Below are calculated values of the volume per atom and band gap for 10 crystals of space group I4_1/a, obtained with PBEsol in GPAW 26.7.0. The mean atomic mass is not a result of the calculations but follows directly from the formula.

| crystal | mean atomic mass (u) | volume per atom (Å³) | band gap (eV) |
|---|---|---|---|
| NaAlH4 | 9.00 | 10.8 | 4.34 |
| BiPO4 | 50.66 | 11.7 | 3.63 |
| HfTiO4 | 48.39 | 10.5 | 3.25 |
| MoPbO4 | 61.19 | 14.6 | 2.51 |
| VInO4 | 38.29 | 10.9 | 1.60 |
| ZnAu2O4 | 74.76 | 12.0 | 1.23 |
| ZnAg2O4 | 49.30 | 11.4 | 0.85 |
| WPbS4 | 86.55 | 24.4 | 0.71 |
| In4Cu | 104.57 | 22.3 | 0.00 |
| HfNbO4 | 55.90 | 10.7 | 0.00 |

The volume per atom tends to follow the mean atomic mass, being larger for most crystals whose mean atomic mass is higher. HfTiO4 and NaAlH4 run against this tendency. Although the mean atomic mass of HfTiO4 is higher, 48.39 u as against 9.00 u, its volume per atom (10.5 Å³) is smaller than that of NaAlH4 (10.8 Å³).